Crystals that contain tellurium: mean nearest-neighbour distance, density and formation energy

This table lists the mean nearest-neighbour distance, density and formation energy of 10 crystals that contain tellurium, calculated with PBE+D3(BJ) in the unnamed plane-wave code. The column of mean atomic mass is computed from composition, not from the calculations.

\begin{tabular}{lrrrr}
\hline
crystal & mean nearest-neighbour distance (Å) & density (g/cm³) & mean atomic mass (u) & formation energy (eV/atom) \\
\hline
Ga2In2TeS3 (R3m) & 2.5197 & 4.8 & 74.1 & -0.46 \\
Ga3Ag3TeSe5 (Cm) & 2.4653 & 6.0 & 87.9 & -0.24 \\
Hf3Sn3TeSe5S6 (P31m) & 2.6162 & 6.1 & 89.2 & -0.93 \\
GaTe (P6\_3/mmc) & 2.5595 & 5.5 & 98.7 & -0.31 \\
TaTeS (P-6m2) & 2.6402 & 8.8 & 113.5 & -0.71 \\
PtTeS (Cm) & 2.5016 & 9.2 & 118.2 & -0.36 \\
W3MoTe4Se4 (Pm) & 2.6142 & 9.1 & 122.8 & -0.31 \\
CdTe5 (Pmna) & 3.0091 & 6.7 & 125.1 & 0.08 \\
Bi4Te3S3 (R3m) & 2.9529 & 7.5 & 131.5 & -0.37 \\
ReTe2 (Pnma) & 2.6802 & 10.1 & 147.1 & 0.04 \\
\hline
\end{tabular}

Within the table, the density is highest for ReTe2, at 10.1 g/cm³, and lowest for Ga2In2TeS3, at 4.8 g/cm³. Crystals with a higher density tend to have a higher mean atomic mass as well, although the relation is not strict. One case that departs from this is PtTeS, whose density of 9.2 g/cm³ exceeds the 7.5 g/cm³ of Bi4Te3S3, while its mean atomic mass of 118.2 u is lower than the 131.5 u of Bi4Te3S3. Compared with PtTeS, Bi4Te3S3 has heavier atoms, yet a lower density. The explanation is its volume per atom of 29.2 Å³, which exceeds the 21.2 Å³ of PtTeS. For the 3 crystals that contain gallium, the density averages 5.4 g/cm³. The other crystals average 8.2 g/cm³.